**Crystals of space group P-3m1: elastic constant C13, elastic constant C11, static permittivity and density**

We calculated the elastic constant C13, elastic constant C11, static permittivity and density of 7 crystals of space group P-3m1. The method was PBEsol. The program was VASP 6.6.1. The results are collected in the table below.

```
crystal      C13 (GPa)  C11 (GPa)  static relative permittivity  density (g/cm³)
Sc2GaN3         102.84     421.32                            47              5.3
Hf2CN4          118.73     239.23                            17              8.4
BaMgAg2P2O8      65.34     171.21                            15              5.4
La2S3            52.29     103.97                            19              4.9
SrCa2Sb2         24.78      59.52                            14              3.9
K2AgBr3          18.77      29.70                             7              3.9
Cs2NaBr3         12.16      18.79                             7              3.8
```

- The density is highest for Hf2CN4. Its value is 8.4 g/cm³. The density is lowest for Cs2NaBr3. Its value is 3.8 g/cm³.
- The elastic constant C13 and the density tend to move together. Where the elastic constant C13 is higher, the density is usually higher too. A few crystals may not follow this.
- The trend has exceptions, and Sc2GaN3 and BaMgAg2P2O8 are one example. Sc2GaN3 has a higher elastic constant C13 than BaMgAg2P2O8 (102.84 GPa versus 65.34 GPa). Still, the density of Sc2GaN3 is lower (5.3 g/cm³ versus 5.4 g/cm³).